This brief covers 19 single layers. Their ionisation energy, electron affinity and band gap were calculated with r2SCAN, run in GPAW.

```
crystal        ionisation energy (eV)  electron affinity (eV)  band gap (eV)
HfPtS4                           6.44                     5.3          1.155
ZrHfTeSe2S                       5.34                     4.9          0.412
AuBr                             5.64                     3.3          2.348
CdF2                             9.09                     4.5          4.571
NaSbBr4                          6.96                     4.7          2.240
CdS                              5.41                     4.2          1.179
Zr2PtSe2S4                       6.38                     5.0          1.407
InBr                             5.38                     2.5          2.910
Hf4Te7S                          4.93                     4.7          0.215
Zr3TiS8                          6.66                     5.5          1.129
Sb2Se3                           5.30                     4.3          1.016
HfBr2                            4.47                     3.4          1.040
InBr3                            7.68                     4.1          3.574
ZnBr2                            7.40                     3.3          4.078
Hf4TeS7                          6.12                     5.0          1.087
Pd2Pt2TeSe4S3                    5.62                     4.1          1.528
HfO2                             8.26                     2.8          5.447
Hf2TiSe6                         5.73                     5.3          0.396
Zr2HfTiS8                        6.64                     5.5          1.139
```

On the whole, the band gap rises with the ionisation energy. Zr3TiS8 and InBr run against this: Zr3TiS8 has the higher ionisation energy (6.66 eV against 5.38 eV), yet its band gap is smaller, 1.129 eV against 2.910 eV. Values of band gap range from 0.215 eV for Hf4Te7S to 5.447 eV for HfO2. The 9 crystals that contain sulfur have a mean band gap of 1.028 eV, against 2.762 eV for the others. ZrHfTeSe2S (5.34 eV) and InBr (5.38 eV) differ little in ionisation energy. Their band gap, however, is 0.412 eV and 2.910 eV respectively.